## Band gaps in crystals of space group R3, calculated values

Below are 15 crystals of space group R3. The columns give their band gaps. These values come from LDA calculations in FLEUR. All structures had been relaxed with PBE before this step. The mean atomic mass is not a calculated result. It follows from the formula.

<table>
<tr><th>crystal</th><th>mean atomic mass (u)</th><th>band gap (eV)</th></tr>
<tr><td>ScAl2GaO6</td><td>26</td><td>4.08</td></tr>
<tr><td>Mg2GeSnO6</td><td>34</td><td>2.26</td></tr>
<tr><td>ScAl2BiO6</td><td>40</td><td>2.91</td></tr>
<tr><td>MgZnSn2O6</td><td>42</td><td>1.73</td></tr>
<tr><td>MgGeSn2O6</td><td>43</td><td>1.90</td></tr>
<tr><td>CaCdSn2O6</td><td>49</td><td>1.62</td></tr>
<tr><td>Co3PdSi4</td><td>49</td><td>0.00</td></tr>
<tr><td>Co6PdPtSi8</td><td>55</td><td>0.00</td></tr>
<tr><td>MgSn2PbO6</td><td>56</td><td>1.69</td></tr>
<tr><td>Co3IrSi3Ge</td><td>66</td><td>0.00</td></tr>
<tr><td>AlBi3O6</td><td>75</td><td>2.24</td></tr>
<tr><td>Zn4Ni3Pt</td><td>79</td><td>0.00</td></tr>
<tr><td>Ga4Ni3Pt</td><td>81</td><td>0.00</td></tr>
<tr><td>In4Ni3Pt</td><td>104</td><td>0.00</td></tr>
<tr><td>Pt4Bi7Sb</td><td>197</td><td>0.00</td></tr>
</table>

Crystals with a larger band gap mostly have a lower mean atomic mass. This is a tendency, not a strict rule. Compare AlBi3O6 with Co3PdSi4. The band gap is larger for AlBi3O6, at 2.24 eV against 0.00 eV. The mean atomic mass of AlBi3O6, 75 u, is nevertheless higher than that of Co3PdSi4, 49 u. Split the table by whether the crystals contain aluminium. The 3 that do have a mean band gap of 3.08 eV. The rest have 0.77 eV. LDA usually gives band gaps below the measured values. Some of these crystals exist only on paper. Whether all of them can be made is not shown by such calculations.